Crystals of space group P4mm that contain oxygen: lattice parameter a and minimum direct gap

The table lists the lattice parameter a and minimum direct gap of 11 crystals of space group P4mm that contain oxygen, calculated with optB88-vdW in CP2K. Only the mean atomic mass is not a calculated value. It is derived from the formula.

| crystal | mean atomic mass (u) | a (Å) | minimum direct gap (eV) |
|---|---|---|---|
| ZnHgSn2O4 | 70.92 | 3.9816 | 0.455 |
| BaSnO2 | 72.01 | 4.3565 | 1.396 |
| SrSnO2 | 59.58 | 4.2295 | 1.587 |
| CaSnO2 | 47.70 | 4.0458 | 1.887 |
| ZnGeSn2O4 | 54.93 | 3.8633 | 1.901 |
| ZrTiPb2O6 | 64.95 | 4.0561 | 2.079 |
| BaTiO3 | 46.64 | 4.0046 | 2.267 |
| BaSrTi2O6 | 41.67 | 3.9708 | 2.289 |
| GeSnO2 | 55.83 | 3.7872 | 2.416 |
| TiGeO3 | 33.70 | 3.7701 | 2.835 |
| PbTiO3 | 60.61 | 3.8849 | 2.965 |

Across the table the minimum direct gap ranges from 0.455 eV for ZnHgSn2O4 to 2.965 eV for PbTiO3. Sorting by minimum direct gap roughly reverses the order by lattice parameter a: a larger minimum direct gap mostly goes with a smaller lattice parameter a. ZrTiPb2O6 goes against this tendency. Its minimum direct gap is larger than that of ZnHgSn2O4 (2.079 eV against 0.455 eV), yet its lattice parameter a is larger (4.0561 Å against 3.9816 Å). BaTiO3 and ZnGeSn2O4 form a further exception. BaTiO3's minimum direct gap is larger, at 2.267 eV against 1.901 eV, and still its lattice parameter a is larger: 4.0046 Å against 3.8633 Å for ZnGeSn2O4. The series CaSnO2 1.887 eV, SrSnO2 1.587 eV, BaSnO2 1.396 eV shows the minimum direct gap decreasing with each heavier element of the group. Crystals that contain titanium (5 of them) average 2.487 eV in minimum direct gap, compared with 1.607 eV for the remaining entries.